## The change in volume per atom and distance to the site's neighbours of some point defects in crystals that contain silicon

Below are 15 point defects in crystals that contain silicon. Their change in volume per atom and distance to the site's neighbours come from calculations with SevenNet-l3i5 in SevenNet.

```json
[
  {"crystal": "TiSi", "crystal structure": "Pnma", "defect": "12.5% Sb", "change in volume (%)": 4.511, "mean distance to neighbours (Å)": 2.7042},
  {"crystal": "TiSiN2O", "crystal structure": "Cc", "defect": "25% Cl", "change in volume (%)": 3.222, "mean distance to neighbours (Å)": 2.3148},
  {"crystal": "Si3N4", "crystal structure": "P6_3/m", "defect": "4.17% Nb", "change in volume (%)": 1.794, "mean distance to neighbours (Å)": 1.9606},
  {"crystal": "WSi2", "crystal structure": "I4/mmm", "defect": "10% Ga", "change in volume (%)": 1.466, "mean distance to neighbours (Å)": 2.6677},
  {"crystal": "SiC", "crystal structure": "P3m1", "defect": "5% B", "change in volume (%)": 0.934, "mean distance to neighbours (Å)": 1.9754},
  {"crystal": "Sc2SiGeO7", "crystal structure": "Cm", "defect": "7.14% N", "change in volume (%)": 0.833, "mean distance to neighbours (Å)": 1.7436},
  {"crystal": "Ti2TaSiC2", "crystal structure": "P-6m2", "defect": "25% W", "change in volume (%)": 0.451, "mean distance to neighbours (Å)": 2.2011},
  {"crystal": "BaSi2", "crystal structure": "Pnma", "defect": "Au-doped, cell of 48 atoms", "change in volume (%)": 0.292, "mean distance to neighbours (Å)": 2.6510},
  {"crystal": "Si7Ge9", "crystal structure": "P3m1", "defect": "P-doped, cell of 48 atoms", "change in volume (%)": -0.025, "mean distance to neighbours (Å)": 2.4416},
  {"crystal": "ZrTiSi4", "crystal structure": "F222", "defect": "25% W", "change in volume (%)": -0.688, "mean distance to neighbours (Å)": 2.7055},
  {"crystal": "Si9Ge", "crystal structure": "Cm", "defect": "Co-doped, cell of 30 atoms", "change in volume (%)": -0.873, "mean distance to neighbours (Å)": 2.1820},
  {"crystal": "TiMo3Si2C2", "crystal structure": "P3m1", "defect": "8.33% Fe", "change in volume (%)": -0.969, "mean distance to neighbours (Å)": 2.0402},
  {"crystal": "NbPdSi", "crystal structure": "Pnma", "defect": "12.5% Ni", "change in volume (%)": -1.294, "mean distance to neighbours (Å)": 2.3921},
  {"crystal": "SiGe", "crystal structure": "P3m1", "defect": "B-doped, cell of 32 atoms", "change in volume (%)": -3.099, "mean distance to neighbours (Å)": 2.0962},
  {"crystal": "Si2GeO6", "crystal structure": "C2", "defect": "12.5% B", "change in volume (%)": -3.457, "mean distance to neighbours (Å)": 1.4801}
]
```

Looking at the change in volume per atom and the distance to the site's neighbours together, we find no clear relation between them. Of the crystals in the table, 5 contain germanium. On average, their change in volume per atom is -1.324 %. For the remaining ones it is 0.972 %. Of all the crystals, TiSi with 12.5% Sb has the largest change in volume per atom (4.511 %). Si2GeO6 with 12.5% B has the smallest change in volume per atom (-3.457 %).